Summary of density of states near the Fermi level, distance to the site's neighbours and substitution energy for zinc-doped crystals that contain ruthenium

All values in the table are calculated. They cover the density of states near the Fermi level, distance to the site's neighbours and substitution energy of 7 zinc-doped crystals that contain ruthenium and come from PBEsol runs in the unnamed code.

```
crystal,crystal structure,defect,DOS within 0.4 eV of the Fermi level (states/eV per atom),mean distance to neighbours (Å),substitution energy (eV)
NiIr2RuSi8,Cmmm,"Zn-doped, cell of 24 atoms",0.28,2.506,2.354
Al4NiPtIrRu,Pmmm,"Zn-doped, cell of 32 atoms",0.35,2.784,2.020
Al3Rh2Ru,P4/mmm,"Zn-doped, cell of 24 atoms",0.36,2.581,1.321
Mg2Ga3Ru,R-3m,"Zn-doped, cell of 24 atoms",0.39,2.796,0.005
Al12CuRu,Amm2,"Zn-doped, cell of 56 atoms",0.40,2.836,0.160
Al4CuRu,I422,"Zn-doped, cell of 24 atoms",0.48,2.601,0.424
Ru,fcc,"Zn-doped, cell of 27 atoms",0.99,2.709,0.026
```

On the whole, the density of states near the Fermi level is lower where the substitution energy is higher. Compare Zn-doped Al4CuRu and Zn-doped Mg2Ga3Ru: 0.424 eV against 0.005 eV for the substitution energy, but 0.48 states/eV per atom against 0.39 states/eV per atom for the density of states near the Fermi level, so the density of states near the Fermi level of Zn-doped Al4CuRu is higher despite its higher substitution energy. Of these crystals, Zn-doped Ru has the highest density of states near the Fermi level, at 0.99 states/eV per atom, whilst Zn-doped NiIr2RuSi8 has the lowest density of states near the Fermi level, at 0.28 states/eV per atom. Only neutral defects are considered, and atoms are exchanged with the pure elements.